# Films with (110) faces compared by minimum direct gap, surface energy and electron affinity

Listed below are minimum direct gap, surface energy and electron affinity of 16 films with (110) faces. Every value was calculated with PBE using GPAW with local orbitals.

```
crystal       crystal structure    film  minimum direct gap (eV)  surface energy (J/m²)  electron affinity (eV)
K2BrCl(110)              P4/mmm  13.1 Å                      4.5                    0.2                   1.586
GaSb(110)           zinc blende   6.6 Å                      0.6                    0.5                   4.283
InAs(110)           zinc blende   6.5 Å                      0.9                    0.5                   4.264
CdS(110)            zinc blende   8.4 Å                      1.7                    0.4                   4.382
LiCuH2(110)               I-42d   4.5 Å                      2.3                    0.7                   2.167
LiI(110)              rock salt  10.6 Å                      3.5                    0.3                   1.984
GePb(110)           zinc blende   4.5 Å                      0.9                    0.4                   3.861
NaCl(110)             rock salt  12.1 Å                      4.2                    0.4                   2.064
SiO2(110)                   I-4  18.8 Å                      4.3                    1.6                   3.608
TiSnS4(110)                Imma   5.1 Å                      0.8                    0.3                   5.138
MgTe(110)           zinc blende   9.2 Å                      2.5                    0.4                   3.384
Pb2ClOF(110)               Cmme   5.3 Å                      3.0                    0.4                   2.303
MgSnAs2(110)              I-42d   8.7 Å                      1.0                    0.6                   4.238
Sn2TeS3(110)               Imm2  10.9 Å                      0.2                    0.3                   5.169
In2Se3(110)                Imm2   7.7 Å                      1.6                    0.3                   4.216
ZnTe(110)           zinc blende  17.5 Å                      1.5                    0.3                   3.695
```

At the top of the range, K2BrCl(110) reaches a minimum direct gap of 4.5 eV. At the bottom stands Sn2TeS3(110) with 0.2 eV. On the whole, the crystals with a larger minimum direct gap are those with a smaller electron affinity, with some exceptions. CdS(110) runs against this: its minimum direct gap is larger than that of GePb(110) (1.7 eV against 0.9 eV), yet its electron affinity, 4.382 eV, is larger than the 3.861 eV of GePb(110).